Here we compare 13 crystals that contain caesium by their maximum zone-centre phonon frequency without LO shift, formation energy and minimum direct gap. All values come from calculations with PBE in the unnamed code.

```json
[
  {"crystal": "Cs2NaPb3I9 (P-3m1)", "max. phonon at Γ, no LO shift (cm⁻¹)": 119.8, "formation energy (eV/atom)": -1.03, "minimum direct gap (eV)": 1.521},
  {"crystal": "Cs3Na2Br5 (I4/mmm)", "max. phonon at Γ, no LO shift (cm⁻¹)": 144.4, "formation energy (eV/atom)": -1.69, "minimum direct gap (eV)": 3.621},
  {"crystal": "CsBa2AsBr2 (P-6m2)", "max. phonon at Γ, no LO shift (cm⁻¹)": 151.9, "formation energy (eV/atom)": -1.65, "minimum direct gap (eV)": 1.060},
  {"crystal": "Cs2Sn2I3Cl3 (P-4m2)", "max. phonon at Γ, no LO shift (cm⁻¹)": 168.7, "formation energy (eV/atom)": -1.23, "minimum direct gap (eV)": 0.771},
  {"crystal": "Cs4NbBiI12 (R-3m)", "max. phonon at Γ, no LO shift (cm⁻¹)": 188.4, "formation energy (eV/atom)": -1.10, "minimum direct gap (eV)": 0.386},
  {"crystal": "CsAgAuCl3 (Ama2)", "max. phonon at Γ, no LO shift (cm⁻¹)": 311.5, "formation energy (eV/atom)": -0.88, "minimum direct gap (eV)": 2.012},
  {"crystal": "CsTlIF2 (Imm2)", "max. phonon at Γ, no LO shift (cm⁻¹)": 323.6, "formation energy (eV/atom)": -1.78, "minimum direct gap (eV)": 2.070},
  {"crystal": "Cs4TiGeCl12 (R-3m)", "max. phonon at Γ, no LO shift (cm⁻¹)": 340.5, "formation energy (eV/atom)": -1.68, "minimum direct gap (eV)": 2.281},
  {"crystal": "CsInBrF2 (Imm2)", "max. phonon at Γ, no LO shift (cm⁻¹)": 392.4, "formation energy (eV/atom)": -2.07, "minimum direct gap (eV)": 3.256},
  {"crystal": "Cs2BaSi4 (Ima2)", "max. phonon at Γ, no LO shift (cm⁻¹)": 475.9, "formation energy (eV/atom)": -0.12, "minimum direct gap (eV)": 1.271},
  {"crystal": "CsBiO2 (C2/c)", "max. phonon at Γ, no LO shift (cm⁻¹)": 536.1, "formation energy (eV/atom)": -1.33, "minimum direct gap (eV)": 2.396},
  {"crystal": "Cs2PtF6 (P-3m1)", "max. phonon at Γ, no LO shift (cm⁻¹)": 544.0, "formation energy (eV/atom)": -2.18, "minimum direct gap (eV)": 2.659},
  {"crystal": "CsBe2BO3F2 (R32)", "max. phonon at Γ, no LO shift (cm⁻¹)": 1260.4, "formation energy (eV/atom)": -2.83, "minimum direct gap (eV)": 5.931}
]
```

Of all entries, Cs2BaSi4 has the highest formation energy, at -0.12 eV/atom, and CsBe2BO3F2 the lowest formation energy, at -2.83 eV/atom. As a rule, the formation energy is lower where the minimum direct gap is larger.

Compare CsAgAuCl3 with CsBa2AsBr2: the minimum direct gap is 2.012 eV for CsAgAuCl3 and 1.060 eV for CsBa2AsBr2, while the formation energy is -0.88 eV/atom and -1.65 eV/atom. So the crystal with the larger minimum direct gap here has the higher formation energy. The 4 crystals that contain fluorine have a mean formation energy of -2.21 eV/atom, the others a mean of -1.19 eV/atom.